Listed here are the density of states near the Fermi level and work function of 8 films with (0001) faces. All values were obtained from PBEsol calculations run in GPAW 26.7.0.

| crystal | crystal structure | film | DOS within 0.2 eV of the Fermi level (states/eV per atom) | work function (eV) |
|---|---|---|---|---|
| Ni3Sn(0001) | P6_3/mmc | 4.2 Å | 1.43 | 4.75 |
| Ru3Re(0001) | P6_3/mmc | 8.6 Å | 1.20 | 5.08 |
| GaFe3(0001) | P6_3/mmc | 6.2 Å | 1.07 | 5.00 |
| ZrTaSi4(0001) | – | 9 Å, Zr at the surface | 0.60 | 3.46 |
| BaMo3Te3(0001) | – | 11 Å, Ba at the surface | 0.59 | 3.35 |
| Al2Ni2Pt(0001) | – | 10 Å, Pt at the surface | 0.52 | 4.58 |
| Na(0001) | hcp | 12.4 Å | 0.51 | 3.03 |
| Al(0001) | P6_3/mmc | 7.1 Å | 0.38 | 3.90 |

A larger work function mostly goes together with a higher density of states near the Fermi level in this table. Exceptions exist, such as Al2Ni2Pt(0001) compared with ZrTaSi4(0001). The work function of Al2Ni2Pt(0001) (4.58 eV) is larger than that of ZrTaSi4(0001) (3.46 eV), but its density of states near the Fermi level (0.52 states/eV per atom) is lower than 0.60 states/eV per atom. In terms of density of states near the Fermi level, Ni3Sn(0001) comes out on top with 1.43 states/eV per atom, and Al(0001) at the bottom with 0.38 states/eV per atom.